This table holds surface energy, minimum direct gap and mean nearest-neighbour distance of 13 films that contain sodium, each computed with PBE using VASP 6.6.1.

<table>
<tr><th>crystal</th><th>crystal structure</th><th>film</th><th>surface energy (J/m²)</th><th>minimum direct gap (eV)</th><th>mean nearest-neighbour distance (Å)</th></tr>
<tr><td>Na2LiCo3O6(100)</td><td>C2/m</td><td>6.3 Å</td><td>0.699</td><td>0.3</td><td>1.98</td></tr>
<tr><td>NaAlAsI(110)</td><td>Fmmm</td><td>14.7 Å</td><td>0.219</td><td>0.7</td><td>2.69</td></tr>
<tr><td>NaCuO2(100)</td><td>C2/m</td><td>11.5 Å</td><td>0.230</td><td>0.8</td><td>1.98</td></tr>
<tr><td>NaSb(001)</td><td>P2_1/c</td><td>5.6 Å</td><td>0.183</td><td>1.2</td><td>3.04</td></tr>
<tr><td>NaS(11-20)</td><td>P6_3/mmc</td><td>6.8 Å</td><td>0.391</td><td>1.3</td><td>2.46</td></tr>
<tr><td>NaBiSe2(001)</td><td>Fd-3m</td><td>9.1 Å</td><td>0.234</td><td>1.6</td><td>2.90</td></tr>
<tr><td>KNaSe(001)</td><td>Pnma</td><td>8.8 Å</td><td>0.295</td><td>1.8</td><td>2.97</td></tr>
<tr><td>NaSbO3(10-11)</td><td>R-3</td><td>9.0 Å</td><td>0.918</td><td>1.9</td><td>2.05</td></tr>
<tr><td>Na2Te(110)</td><td>antifluorite</td><td>12.9 Å</td><td>0.269</td><td>2.1</td><td>3.12</td></tr>
<tr><td>Na2S(110)</td><td>antifluorite</td><td>9.3 Å</td><td>0.384</td><td>2.3</td><td>2.77</td></tr>
<tr><td>NaLuO2(001)</td><td>I4_1/amd</td><td>5.0 Å</td><td>0.855</td><td>2.8</td><td>2.19</td></tr>
<tr><td>NaTaO3(100)</td><td>Cmcm</td><td>7.2 Å</td><td>0.243</td><td>3.9</td><td>1.98</td></tr>
<tr><td>NaInF4(11-20)</td><td>R-3m</td><td>5.8 Å</td><td>0.223</td><td>4.5</td><td>2.12</td></tr>
</table>

In this set, the surface energy does not follow the minimum direct gap in any clear way. The minimum direct gap ranges from 0.3 eV for Na2LiCo3O6(100) to 4.5 eV for NaInF4(11-20).